**Calculated effective hole mass and formation energy of crystals that contain molybdenum**

The table below lists the effective hole mass and formation energy of 21 crystals that contain molybdenum. All values were calculated with r2SCAN+rVV10 in the unnamed code.

```
crystal    structure  hole mass (mₑ)  formation energy (eV/atom)
WMoTe4            Cm           1.366                       −0.19
Mo3Te5Se          R3           0.658                       −0.28
MoTe2       P6_3/mmc           1.348                       −0.31
MoTeSe        P6_3mc           1.089                       −0.51
WMo3Te5S3         Cm           1.906                       −0.52
WMoTeSe3          Cm           1.018                       −0.55
MoTeS            R3m           0.947                       −0.63
MoSe2       P6_3/mmc           0.917                       −0.76
Mo2TeSeS2        R3m           0.981                       −0.76
WMoTeS3       P2_1/m           0.983                       −0.80
MoSeS            R3m           0.817                       −0.91
Mo4TeS7           Cm           0.915                       −0.96
W2MoS6          P3m1           0.700                       −1.02
MoS2        P6_3/mmc           0.743                       −1.07
WMoO4          P-6m2           0.502                       −2.08
W2MoO6          P3m1           0.487                       −2.09
WMo3O12           P4           1.115                       −2.13
W2MoO9          Cmmm           1.863                       −2.17
Na4WMoO8       F-43m           6.972                       −2.31
TaVMoO8           P1           2.008                       −2.51
Hf2WMoO10         Cm           1.944                       −2.76
```

The formation energy does not follow the effective hole mass in any clear way here. In the series MoS2 −1.07 eV/atom, MoSe2 −0.76 eV/atom, MoTe2 −0.31 eV/atom, a single element is replaced by the next one down its group, and each replacement raises the formation energy.